## Calculated density of states near the Fermi level and Fermi velocity of crystals of three elements

Listed here are density of states near the Fermi level and Fermi velocity for 8 crystals of three elements. They were obtained from calculations with Elk 10.4.9 at the AM05 level. All calculations used geometries relaxed beforehand with LDA. The mean atomic mass is not a calculated quantity. It follows directly from the chemical formula.

| crystal | DOS within 0.2 eV of the Fermi level (states/eV per atom) | mean atomic mass (u) | mean Fermi velocity (×10⁵ m/s) |
|---|---|---|---|
| Ti2CN (R-3m) | 0.313 | 30.44 | 6.2 |
| MgHfSb2 (R-3m) | 0.322 | 111.58 | 6.1 |
| MgHfBi2 (R-3m) | 0.370 | 155.19 | 5.6 |
| TaVSi2 (Pmmm) | 0.580 | 72.02 | 5.3 |
| VWSi2 (Pmmm) | 0.653 | 72.74 | 5.2 |
| TiVSi2 (Pmmm) | 0.670 | 38.74 | 3.9 |
| VMoSi2 (Pmmm) | 0.686 | 50.77 | 4.9 |
| HfVSi2 (Pmmm) | 0.705 | 71.40 | 4.0 |

Crystals with a higher density of states near the Fermi level tend to have a lower Fermi velocity, though not in every case. The tendency does not hold for VMoSi2 compared with TiVSi2. With a higher density of states near the Fermi level (0.686 states/eV per atom, against 0.670 states/eV per atom for TiVSi2), VMoSi2 has a higher Fermi velocity, 4.9 ×10⁵ m/s against 3.9 ×10⁵ m/s.